### Comparing Fermi velocity and degree of spin polarisation near the Fermi level among crystals that contain cobalt

Here we look at 10 crystals that contain cobalt. Their Fermi velocity and degree of spin polarisation near the Fermi level, as listed below, are results of calculations with r2SCAN, performed in VASP 6.6.1. The geometry of each crystal was fixed in advance by a relaxation with PBEsol.

```
crystal    structure  mean Fermi velocity (×10⁵ m/s)  degree of spin polarisation (%)
CoNiCu          Imm2                             3.0                               70
Co3Ni     Cu3Au type                             3.7                               69
CoPd          P4/mmm                             4.4                               67
AlCo            R-3m                             3.3                               63
CoCu         WC type                             5.3                               46
MnGaFeCo       F-43m                             2.3                               38
CoIr2      CdI2 type                             4.9                               22
MnFe2Co         Immm                             3.4                               19
CoIr3           Pmmm                             4.4                               10
Co3Mo     Cu3Au type                             3.0                                1
```

For the crystals listed, Fermi velocity and degree of spin polarisation near the Fermi level appear to be unrelated. Among these crystals, the degree of spin polarisation near the Fermi level is highest for CoNiCu and lowest for Co3Mo, with values of 70 % and 1 % respectively.